Volume per atom and density of crystals that contain aluminium

Calculated values of the volume per atom and density are reported for 10 crystals that contain aluminium. SIESTA was used throughout, with PBE+D3 as the method.

\begin{tabular}{lrrr}
\hline
crystal & structure & volume per atom (Å³) & density (g/cm³) \\
\hline
AlGa3SbP3 & Pmm2 & 22.8 & 4.110 \\
AlGa2InSb4 & P3m1 & 31.3 & 5.096 \\
AlGa4As4N & I-4m2 & 20.8 & 4.935 \\
AlGa2InP4 & P3m1 & 22.1 & 3.800 \\
LiAlO2 & P4/mmm & 7.6 & 3.617 \\
MgZnAl4O8 & F-43m & 9.7 & 3.982 \\
AlGa2InAs4 & P3m1 & 25.0 & 4.831 \\
AlGa3Sb4 & P3m1 & 29.9 & 5.023 \\
AlHO2 & Pmn2\_1 & 7.1 & 3.517 \\
AlBSbN & P-6m2 & 19.5 & 3.686 \\
\hline
\end{tabular}

On the whole, crystals with a higher density are found to have a larger volume per atom. A deviation is observed for AlGa4As4N compared with AlGa3SbP3. Its density is higher (4.935 g/cm³ against 4.110 g/cm³), but its volume per atom (20.8 Å³) is smaller than that of AlGa3SbP3 (22.8 Å³). The mean atomic mass (in u) divided by the volume per atom (in Å³) gives the density, which is converted to g/cm³ by a factor of 1.6605.